# Computed maximum zone-centre phonon frequency without LO shift and density of states near the Fermi level of crystals that contain thorium

We report the maximum zone-centre phonon frequency without LO shift and density of states near the Fermi level of 7 crystals that contain thorium. All values were computed with r2SCAN in the unnamed plane-wave code.

\begin{tabular}{lrrr}
\hline
crystal & structure & max. phonon at Γ, no LO shift (cm⁻¹) & DOS within 0.2 eV of the Fermi level (states/eV per atom) \\
\hline
Th2Pd & I4/mcm & 134.30 & 0.986 \\
Th2Ga & I4/mcm & 157.79 & 0.888 \\
ThB6 & Pm-3m & 1324.12 & 0.217 \\
Th2Tl & I4/mcm & 126.14 & 0.995 \\
Th2Zn & I4/mcm & 154.59 & 1.012 \\
Th2In & I4/mcm & 158.42 & 0.948 \\
ThRh2Si2 & I4/mmm & 398.40 & 0.498 \\
\hline
\end{tabular}

The density of states near the Fermi level spans from 0.217 states/eV per atom for ThB6 to 1.012 states/eV per atom for Th2Zn. Crystals with a higher density of states near the Fermi level tend to have a lower maximum zone-centre phonon frequency without LO shift. The trend is not strict. Th2Zn and Th2Pd form an exception. Th2Zn leads in density of states near the Fermi level, with 1.012 states/eV per atom against 0.986 states/eV per atom. Its maximum zone-centre phonon frequency without LO shift is higher nonetheless, with 154.59 cm⁻¹ against 134.30 cm⁻¹. Moving one element down its group gives Th2Ga 0.888 states/eV per atom, Th2In 0.948 states/eV per atom, Th2Tl 0.995 states/eV per atom. The density of states near the Fermi level increases steadily.